Overview of isotopically pure lattice thermal conductivity at 300 K and minimum optical phonon frequency for crystals of three elements

This page gives calculated isotopically pure lattice thermal conductivity at 300 K and minimum optical phonon frequency for 12 crystals of three elements. The calculations were done in the unnamed plane-wave code at the r2SCAN level. Keep in mind that the mean atomic mass is worked out from the formula alone.

```
crystal	lattice thermal conductivity at 300 K, single isotopes (W/(m K))	mean atomic mass (u)	min. optical phonon at Γ (cm⁻¹)
Ga5InSb6 (P3m1)	14.95	99	27.62
InCuSe2 (P3m1)	3.93	84	34.35
Ga5InP6 (P3m1)	52.89	54	45.22
Ga2InSb3 (Imm2)	16.08	103	47.87
Al3Ga2Sb5 (I-4m2)	37.57	83	48.28
Al5InSb6 (C222)	23.17	82	53.89
GaIn3P4 (Pmm2)	41.65	67	65.61
MgZn2O3 (Cmc2_1)	29.41	34	79.86
GaAlAs2 (I-42d)	39.83	62	91.07
TiGe3O8 (Pmmm)	27.01	33	122.82
SiSn3O8 (Cmmm)	27.34	43	132.21
Si3Ge3N8 (R-3m)	52.43	30	152.16
```

There is a rough trend that the mean atomic mass is lower where the minimum optical phonon frequency is higher. Al5InSb6 and Ga5InP6 do not follow this. The minimum optical phonon frequency of Al5InSb6 is higher (53.89 cm⁻¹ versus 45.22 cm⁻¹), but its mean atomic mass of 82 u is higher than the 54 u of Ga5InP6. Ga2InSb3 and InCuSe2 also go against the trend: the minimum optical phonon frequency of Ga2InSb3 is higher (47.87 cm⁻¹ against 34.35 cm⁻¹), yet its mean atomic mass is higher (103 u against 84 u). Crystals that contain indium (6 of them) have a mean minimum optical phonon frequency of 45.76 cm⁻¹, compared with 104.40 cm⁻¹ for the others.